# Crystals that contain germanium, formation energy, minimum direct gap, density and mean nearest-neighbour distance

Data: formation energy, minimum direct gap, density and mean nearest-neighbour distance of 6 crystals that contain germanium, each value calculated in VASP with PBE.

\begin{tabular}{lrrrr}
\hline
crystal & formation energy (eV/atom) & minimum direct gap (eV) & density (g/cm³) & mean nearest-neighbour distance (Å) \\
\hline
ZrSiGe3SnN8 (Pm) & -0.28 & 1.390 & 4.9 & 1.8519 \\
ZrGeO4 (P2\_12\_12) & -2.43 & 2.870 & 5.7 & 1.9366 \\
GeO2 (C2) & -1.59 & 3.531 & 2.9 & 1.7626 \\
ZnGeO2 (Cmmm) & -0.99 & 0.879 & 4.6 & 2.0063 \\
Si7Ge5 (P3m1) & 0.02 & 0.711 & 3.6 & 2.4008 \\
GeTe (rock salt) & -0.07 & 0.376 & 6.1 & 3.0072 \\
\hline
\end{tabular}

Crystals with a larger minimum direct gap mostly have a smaller mean nearest-neighbour distance. ZrGeO4 and ZrSiGe3SnN8 run against this tendency. ZrGeO4 has the larger minimum direct gap, 2.870 eV against 1.390 eV, but its mean nearest-neighbour distance, 1.9366 Å, is larger than the 1.8519 Å of ZrSiGe3SnN8. The largest mean nearest-neighbour distance belongs to GeTe (3.0072 Å), the smallest mean nearest-neighbour distance to GeO2 (1.7626 Å).

PBE tends to overestimate volumes slightly and therefore to underestimate densities slightly.